Calculated with PBEsol in Quantum ESPRESSO, the band gap, density and mean nearest-neighbour distance of 10 crystals of space group Cm are set out below. The mean atomic mass is not a calculated result but follows from the formula.

| crystal | mean atomic mass (u) | band gap (eV) | density (g/cm³) | mean nearest-neighbour distance (Å) |
|---|---|---|---|---|
| B6PN5 | 14 | 1.05 | 3.4 | 1.597 |
| AlGaIn2Sb4 | 102 | 0.00 | 5.3 | 2.694 |
| Zn2TeSe | 84 | 0.88 | 5.6 | 2.494 |
| ScGa2In3N6 | 51 | 0.79 | 6.2 | 2.019 |
| NbAsP | 66 | 0.00 | 6.6 | 2.512 |
| Hg5Se2S3 | 126 | 0.00 | 7.8 | 2.565 |
| Nb2VN3 | 46 | 0.00 | 7.9 | 2.113 |
| NiRh2Te4 | 111 | 0.00 | 8.7 | 2.614 |
| TaNb2N3 | 68 | 0.00 | 10.6 | 2.209 |
| Ta2NbN3 | 83 | 0.00 | 12.9 | 2.209 |

There is a general tendency for a higher mean atomic mass to be accompanied by a larger mean nearest-neighbour distance. One departure from the tendency involves Hg5Se2S3 and AlGaIn2Sb4. Although Hg5Se2S3 has the higher mean atomic mass of the two, at 126 u against 102 u, its mean nearest-neighbour distance of 2.565 Å is smaller than the 2.694 Å of AlGaIn2Sb4. The comparison of Ta2NbN3 with NbAsP gives a further exception. The mean atomic mass is 83 u for Ta2NbN3 and 66 u for NbAsP, so Ta2NbN3 has the higher mean atomic mass, yet its mean nearest-neighbour distance of 2.209 Å is smaller than the value of 2.512 Å for NbAsP. Of the crystals listed, AlGaIn2Sb4 has the largest mean nearest-neighbour distance (2.694 Å) and B6PN5 the smallest mean nearest-neighbour distance (1.597 Å).